### Table of surface energy, mean nearest-neighbour distance and band gap for films with (100) faces

For each of 11 films with (100) faces, the table records the surface energy, mean nearest-neighbour distance and band gap as calculated with AM05 in SIESTA.

```
crystal         crystal structure    film  surface energy (J/m²)  mean nearest-neighbour distance (Å)  band gap (eV)
NbCuO3(100)                  C2/m  10.2 Å                   0.42                                1.863           1.50
TiSnO4(100)                 I-4m2   3.9 Å                   0.57                                1.914           2.60
WO2(100)                   rutile   7.5 Å                   1.74                                1.939           0.00
SrZnNF(100)                P4/nmm   7.3 Å                   0.87                                2.166           1.16
LaNi2Ge2(100)              I4/mmm   6.2 Å                   1.61                                2.459           0.00
HfPtSi2(100)               Pmn2_1   4.1 Å                   1.51                                2.495           0.00
Cd2SeS(100)                Pmn2_1   4.3 Å                   0.31                                2.498           2.29
Y2AlNi2(100)                 Immm   6.2 Å                   1.67                                2.538           0.00
GaIn4As4P(100)              I-4m2   6.3 Å                   0.59                                2.579           0.37
BaIF(100)                  P4/nmm  11.5 Å                   0.34                                2.901           4.18
La2Bi(100)                 I4/mmm   4.6 Å                   0.94                                3.291           0.00
```

A higher surface energy generally goes with a smaller band gap in this table, with some exceptions. One exception is TiSnO4(100): its surface energy of 0.57 J/m² is higher than the 0.42 J/m² of NbCuO3(100), but its band gap, 2.60 eV, is larger than that of NbCuO3(100), 1.50 eV.